### Crystals of space group Pm: volume per atom, density and formation energy

For 20 crystals of space group Pm I calculated the volume per atom, density and formation energy with PET-MAD-S 1.6, using UPET, and collected the results in the table below.

\begin{tabular}{lrrr}
\hline
crystal & volume per atom (Å³) & density (g/cm³) & formation energy (eV/atom) \\
\hline
Al2AsP & 21.69 & 3.060 & -0.6710 \\
Sc3BN4 & 12.37 & 3.386 & -1.5036 \\
Al4Ga4SbP7 & 21.34 & 3.528 & -0.5597 \\
Zr2Si3GeN8 & 12.73 & 4.207 & -1.1317 \\
AlAgS2 & 19.62 & 4.210 & -0.4125 \\
Al2GaN3 & 10.75 & 4.264 & -1.3172 \\
Al5InSb6 & 30.36 & 4.468 & -0.2535 \\
ZrSi2Ge3N8 & 12.43 & 4.554 & -0.7154 \\
Ga2In2AsP3 & 23.61 & 4.721 & -0.3836 \\
SiGeSn & 25.72 & 4.723 & 0.0927 \\
Ga4In6SbAs3P6 & 25.16 & 4.950 & -0.3602 \\
Zn6Be4Te6SeS3 & 22.88 & 4.968 & -0.6668 \\
Ge5C3 & 14.27 & 5.807 & 0.5688 \\
YScAlInN4 & 11.68 & 5.896 & -1.2778 \\
CdSnPbS3 & 24.91 & 5.939 & -0.5992 \\
AlGa3In4AsN7 & 14.36 & 6.278 & -0.3826 \\
Ti4Ru2C3N3 & 10.05 & 6.496 & -0.8072 \\
Hg8Te3Se3S2 & 30.90 & 7.688 & -0.2104 \\
ZrTaSiGe & 16.82 & 9.202 & -0.5921 \\
TaNbC2 & 11.22 & 11.023 & -0.7198 \\
\hline
\end{tabular}

In this set, Ge5C3 has the highest formation energy, 0.5688 eV/atom, and Sc3BN4 the lowest, -1.5036 eV/atom. Formation energy and volume per atom broadly move in the same direction in this set: a higher formation energy tends to come with a larger volume per atom.

Ge5C3 and CdSnPbS3 go against the trend. The formation energy is higher for Ge5C3 (0.5688 eV/atom versus -0.5992 eV/atom), but the volume per atom of Ge5C3 (14.27 Å³) is smaller than that of CdSnPbS3 (24.91 Å³). Although Ga2In2AsP3 and AlGa3In4AsN7 nearly match in formation energy (-0.3836 eV/atom, -0.3826 eV/atom), their volume per atom values of 23.61 Å³ and 14.36 Å³ are clearly apart. A word of caution: this kind of calculation says nothing about whether each crystal can actually be made, and some are known only on paper.